**Computed substitution energy, distance to the site's neighbours, density of states near the Fermi level and change in volume per atom for point defects in crystals that contain tin**

The values below are calculated with PBE in GPAW and cover the substitution energy, distance to the site's neighbours, density of states near the Fermi level and change in volume per atom of 11 point defects in crystals that contain tin.

```
crystal	crystal structure	defect	substitution energy (eV)	mean distance to neighbours (Å)	DOS within 0.4 eV of the Fermi level (states/eV per atom)	change in volume (%)
Ge5Sn	P3m1	In-doped, cell of 24 atoms	0.3	2.616	0.12	-0.3
LiScSn	half-Heusler	Pb-doped, cell of 24 atoms	1.2	3.003	0.37	4.6
Si2Ge5Sn	P3m1	Ga-doped, cell of 32 atoms	-0.2	2.451	0.09	-1.6
LiPd2Sn	Heusler	Pt-doped, cell of 32 atoms	0.0	2.744	0.41	0.0
SiGe2Sn3	P3m1	Bi-doped, cell of 24 atoms	0.7	2.851	0.14	2.0
Li2AgSn	F-43m	Mg-doped, cell of 32 atoms	0.1	2.943	0.26	1.2
Ge3Sn	P3m1	Ga-doped, cell of 36 atoms	0.1	2.580	0.13	-0.1
Si3Ge4Sn	R3m	Al-doped, cell of 32 atoms	-0.1	2.472	0.09	0.3
Ge5Sn3	R3	Al-doped, cell of 32 atoms	0.0	2.593	0.36	0.8
SnGeSiC	R3m	Sb-doped, cell of 32 atoms	0.6	2.553	0.20	3.0
NaSn2As2	R-3m	Pb-doped, cell of 35 atoms	0.9	2.975	0.27	1.9
```

With 1.2 eV, Pb-doped LiScSn tops the table in substitution energy, and Ga-doped Si2Ge5Sn comes last with -0.2 eV. Crystals with a higher substitution energy tend to have a larger distance to the site's neighbours as well, although the trend is not strict. The tendency does not hold for Sb-doped SnGeSiC and Pt-doped LiPd2Sn. With a substitution energy of 0.6 eV, Sb-doped SnGeSiC exceeds Pt-doped LiPd2Sn (0.0 eV) in this respect, but its distance to the site's neighbours of 2.553 Å is smaller than that of Pt-doped LiPd2Sn, which is 2.744 Å.

The defect energies describe neutral defects, with atoms exchanged with the pure elements.